For 9 crystals that contain aluminium, the band gaps were calculated with LDA. The calculations were run in Quantum ESPRESSO, and the results are collected in the table. No calculation is needed for the mean atomic mass, which is given by the formula.

```
crystal      structure  mean atomic mass (u)  band gap (eV)
Al2O3              R-3                 20.39            6.1
Al4C3             R-3m                 20.57            1.3
AlB2SbP2          P3m1                 38.72            0.2
TaAlO4           I-4m2                 45.32            2.3
AlGa3SbN3         P3m1                 49.99            0.0
Y3AlGaIn3N8         Cm                 51.25            1.2
Ga3AlAs4           R3m                 66.98            0.7
AlIn3As3P          R3m                 78.40            0.2
Al3Ga3Sb5As       P3m1                 81.15            0.0
```

Among the listed crystals, 3 contain antimony. Their mean band gap is 0.1 eV, against 2.0 eV for the others. Band gap and mean atomic mass tend to run in opposite directions: where the band gap is larger, the mean atomic mass is mostly lower. An exception is found for Y3AlGaIn3N8 and AlB2SbP2: the band gap of Y3AlGaIn3N8 is larger (1.2 eV against 0.2 eV), yet its mean atomic mass is higher (51.25 u against 38.72 u). For Ga3AlAs4 and AlGa3SbN3, too, the tendency does not hold. The band gap of Ga3AlAs4 is larger (0.7 eV against 0.0 eV), but a mean atomic mass of 66.98 u is calculated for Ga3AlAs4, which is higher than the 49.99 u obtained for AlGa3SbN3.